Listed below are 7 crystals of space group P4/mmm that contain aluminium with their density of states near the Fermi level and mean nearest-neighbour distance, as calculated with LDA in VASP. The mean atomic mass listed for each crystal followed from its formula and was not computed.

| crystal | DOS within 0.2 eV of the Fermi level (states/eV per atom) | mean nearest-neighbour distance (Å) | mean atomic mass (u) |
|---|---|---|---|
| TiTaAl6 | 0.274 | 2.680 | 48.84 |
| TiAl2BiO6 | 0.352 | 1.954 | 40.68 |
| NbAl5Co4 | 0.534 | 2.464 | 46.35 |
| TiAl5CoMo | 0.730 | 2.608 | 42.21 |
| ZrAl | 0.747 | 2.947 | 59.10 |
| NbAlMo2 | 0.863 | 2.692 | 77.95 |
| Sc4Al2CuAg | 0.864 | 2.848 | 50.65 |

The crystals with the higher density of states near the Fermi level generally also had the larger mean nearest-neighbour distance. The tendency did not hold for NbAl5Co4 and TiTaAl6. With a higher density of states near the Fermi level (0.534 states/eV per atom against 0.274 states/eV per atom), NbAl5Co4 nevertheless had the smaller mean nearest-neighbour distance of the two (2.464 Å against 2.680 Å). Of the crystals listed, Sc4Al2CuAg had the highest density of states near the Fermi level, 0.864 states/eV per atom, and TiTaAl6 had the lowest density of states near the Fermi level, 0.274 states/eV per atom.